This table holds calculated maximum atomic spin moment and maximum gap near the Fermi level for 11 point defects in crystals that contain oxygen. The method was mBJ, run in VASP. The structures used here come from an earlier relaxation with r2SCAN.

```
crystal	crystal structure	defect	max. spin moment of an atom (μB)	max. gap near the Fermi level (eV)
SnO2	I4_1/amd	P-doped, cell of 30 atoms	0.5	2.23
NaNO3	R-3c	16.7% F	0.4	4.78
Mg2ZnCd3O6	Cm	Ag-doped, cell of 24 atoms	0.4	1.08
Mg4NiO5	C2/m	Ga-doped, cell of 50 atoms	1.6	3.81
SiO2	rutile	12.5% Na	0.5	4.16
BPO4	I-4	P interstitial, cell of 31 atoms	0.4	4.65
KLaTi2O6	P4/mmm	Hf-doped, cell of 40 atoms	0.1	2.58
ScAlO3	Pnma	25% Hf	0.4	5.46
MgO	rock salt	Ga-doped, cell of 32 atoms	0.5	4.67
LuYTa2O8	C2	Ta interstitial, cell of 25 atoms	0.3	3.09
PbTiO3	P4mm	Rh-doped, cell of 40 atoms	0.8	1.21
```

The maximum gap near the Fermi level ranges from 1.08 eV for Ag-doped Mg2ZnCd3O6 to 5.46 eV for ScAlO3 with 25% Hf. The maximum gap near the Fermi level and the maximum atomic spin moment are not clearly related here.